This table collects calculated band gaps for 11 crystals of space group P-43m. The calculations used PW91 and were carried out in PySCF. The calculations use geometries relaxed earlier with PBEsol. Mean atomic masses are taken from the chemical formulas, not from the calculations.

| crystal | mean atomic mass (u) | band gap (eV) |
|---|---|---|
| Ge3Sn5 | 101.4 | 0.000 |
| Ta3SiGe4 | 107.7 | 0.000 |
| Ti3SiGe4 | 57.8 | 0.000 |
| SiGe4Sn3 | 84.3 | 0.000 |
| Al3GaBi4 | 123.3 | 0.000 |
| Si5Ge3 | 44.8 | 0.515 |
| Al3BAs4 | 48.9 | 0.583 |
| AlB3As4 | 44.9 | 0.878 |
| Ge3C5 | 34.7 | 1.279 |
| Al3InP4 | 40.0 | 1.799 |
| AlB3N4 | 14.4 | 3.676 |

As a rule, the band gap falls as the mean atomic mass rises, although individual crystals deviate. Al3BAs4 is an exception to this: its mean atomic mass is higher than that of Si5Ge3 (48.9 u against 44.8 u), yet its band gap is larger (0.583 eV against 0.515 eV). Compared with measurement, band gaps from PW91 are usually too small.